## Crystals that contain copper compared by Fermi velocity, density of states near the Fermi level, density and volume per atom

Below are 8 crystals that contain copper with their Fermi velocity, density of states near the Fermi level, density and volume per atom, all calculated with PBE using GPAW 26.7.0.

```
crystal          mean Fermi velocity (×10⁵ m/s)  DOS within 0.2 eV of the Fermi level (states/eV per atom)  density (g/cm³)  volume per atom (Å³)
CuSbTe2 (R-3m)                              7.9                                                      0.337             7.08                25.847
AlCu2Ag (P-6m2)                             9.3                                                      0.360             6.52                16.673
Al2NiCu (P3m1)                              5.4                                                      0.450             5.38                13.597
TaAlCoCu (P4mm)                             3.5                                                      0.659            10.13                13.538
Fe2CoCu (Pmmm)                              3.0                                                      0.889             8.32                11.690
CoCu (R-3m)                                 3.6                                                      0.924             8.83                11.517
Ti2CuRu (P4mm)                              2.6                                                      0.981             7.38                14.653
CuRh (R-3m)                                 3.3                                                      1.419            10.37                13.321
```

Where the Fermi velocity is higher, the density of states near the Fermi level tends to be lower. An exception: AlCu2Ag has a higher Fermi velocity than CuSbTe2 (9.3 ×10⁵ m/s against 7.9 ×10⁵ m/s), and still its density of states near the Fermi level of 0.360 states/eV per atom is higher than that of CuSbTe2, 0.337 states/eV per atom.